The following table brings together 9 aluminium-doped crystals, with change in volume per atom, substitution energy and distance to the site's neighbours for each, as calculated with MACE-MPA-0 in the program MACE.

```json
[
  {"crystal": "Ge3N4", "crystal structure": "Fd-3m", "defect": "Al-doped, cell of 28 atoms", "change in volume (%)": -0.716, "substitution energy (eV)": -2.75, "mean distance to neighbours (Å)": 1.9329},
  {"crystal": "Co3NiSi8", "crystal structure": "Pm-3m", "defect": "Al-doped, cell of 24 atoms", "change in volume (%)": 0.781, "substitution energy (eV)": -0.09, "mean distance to neighbours (Å)": 2.3949},
  {"crystal": "Zn2CdS3", "crystal structure": "P3m1", "defect": "Al-doped, cell of 24 atoms", "change in volume (%)": -3.158, "substitution energy (eV)": -0.87, "mean distance to neighbours (Å)": 2.2803},
  {"crystal": "SiGe", "crystal structure": "zinc blende", "defect": "Al-doped, cell of 32 atoms", "change in volume (%)": 0.825, "substitution energy (eV)": 0.13, "mean distance to neighbours (Å)": 2.4809},
  {"crystal": "Nb2InC", "crystal structure": "P6_3/mmc", "defect": "Al-doped, cell of 32 atoms", "change in volume (%)": -1.147, "substitution energy (eV)": -0.21, "mean distance to neighbours (Å)": 3.1083},
  {"crystal": "Zn3Cd3Se2S4", "crystal structure": "P3m1", "defect": "Al-doped, cell of 36 atoms", "change in volume (%)": -0.876, "substitution energy (eV)": -0.54, "mean distance to neighbours (Å)": 2.3909},
  {"crystal": "TaSiC2", "crystal structure": "R3m", "defect": "Al-doped, cell of 28 atoms", "change in volume (%)": 1.169, "substitution energy (eV)": -0.33, "mean distance to neighbours (Å)": 2.0984},
  {"crystal": "Ga2InAu2", "crystal structure": "P6_3/mmc", "defect": "Al-doped, cell of 30 atoms", "change in volume (%)": -1.594, "substitution energy (eV)": -0.05, "mean distance to neighbours (Å)": 2.7422},
  {"crystal": "Si4Ge3C", "crystal structure": "Amm2", "defect": "Al-doped, cell of 32 atoms", "change in volume (%)": 0.069, "substitution energy (eV)": -0.66, "mean distance to neighbours (Å)": 2.1524}
]
```

- Of all the crystals listed, Al-doped Nb2InC has the largest distance to the site's neighbours, namely 3.1083 Å, and Al-doped Ge3N4 the smallest, namely 1.9329 Å.
- As a rule, crystals with a higher substitution energy here also have a larger distance to the site's neighbours, though the pattern is not without exceptions.
- The trend does not always hold. Al-doped SiGe has a higher substitution energy than Al-doped Nb2InC (0.13 eV against −0.21 eV), yet its distance to the site's neighbours is smaller: 2.4809 Å compared with 3.1083 Å.
- The 3 crystals in the table that contain germanium have a mean distance to the site's neighbours of 2.1887 Å, compared with 2.5025 Å for the rest.

Here the defects carry no charge, and their energies are calculated for exchange of atoms with the pure elements.